Calculated mean nearest-neighbour distance and surface energy of films with (010) faces that contain tellurium

The table below gives the mean nearest-neighbour distance and surface energy of 10 films with (010) faces that contain tellurium. All values were obtained from PET-OMAD-S calculations carried out in UPET 0.3.1.

```
crystal           crystal structure    film  mean nearest-neighbour distance (Å)  surface energy (J/m²)
ZnBeHgTe3(010)                   Cm   4.3 Å                               2.4649                  0.248
Bi2Sb2Te3S3(010)                 Cm   8.3 Å                               2.6249                  0.284
MgCd2Te2Se(010)                  Cm  11.2 Å                               2.6426                  0.302
Nb2Te3(010)                    C2/m   5.5 Å                               2.7141                  0.916
Bi3SbTe3Se3(010)                 Cm   8.5 Å                               2.7406                  0.394
MgCd2Te3(010)                  Imm2  13.7 Å                               2.7721                  0.254
BiSb3Te4Se2(010)                 Cm   6.3 Å                               2.7755                  0.407
Pb3TeSe2(010)                  C2/c  13.2 Å                               2.9212                  0.322
Pb2Bi2Te5(010)                   Cm   6.3 Å                               2.9478                  0.121
PbTe(010)                 NiAs type  11.6 Å                               3.1415                  0.305
```

The data show no consistent trend linking the surface energy to the mean nearest-neighbour distance.